**Crystals of space group Ibam compared by formation energy, volume per atom and net spin moment per atom**

The table lists the formation energy, volume per atom and net spin moment per atom of 7 crystals of space group Ibam, calculated with PBE+U in VASP 6.6.1. The formula alone fixes the mean atomic mass, so this column does not depend on the calculations.

\begin{tabular}{lrrrr}
\hline
crystal & formation energy (eV/atom) & mean atomic mass (u) & volume per atom (Å³) & net moment per atom (μB) \\
\hline
Gd2Co3Si5 & -0.737 & 63.2 & 15.1 & 1.46 \\
Eu2Ag3Si5 & -0.224 & 76.8 & 20.1 & 1.40 \\
Gd2Co3Sn5 & -0.335 & 108.5 & 20.7 & 1.37 \\
Gd2Co3Ge5 & -0.564 & 85.4 & 16.7 & 1.36 \\
Rb2Li3CoO4 & -1.791 & 31.5 & 14.1 & 0.00 \\
Cs2FeO2 & -1.354 & 70.7 & 24.6 & 0.00 \\
K2Tl3FeO4 & -1.138 & 81.1 & 28.2 & 0.00 \\
\hline
\end{tabular}

In most cases, a crystal with a higher formation energy also shows a larger net spin moment per atom. Gd2Co3Sn5 runs against this tendency: its formation energy is higher than that of Gd2Co3Si5 (-0.335 eV/atom against -0.737 eV/atom), yet its net spin moment per atom is smaller (1.37 μB against 1.46 μB). If we average over the 3 crystals that contain oxygen, we obtain a net spin moment per atom of 0.00 μB. The remaining crystals give 1.40 μB. In the series Gd2Co3Si5 1.46 μB, Gd2Co3Ge5 1.36 μB, Gd2Co3Sn5 1.37 μB, only one element changes, moving down its group, but the net spin moment per atom neither rises nor falls throughout.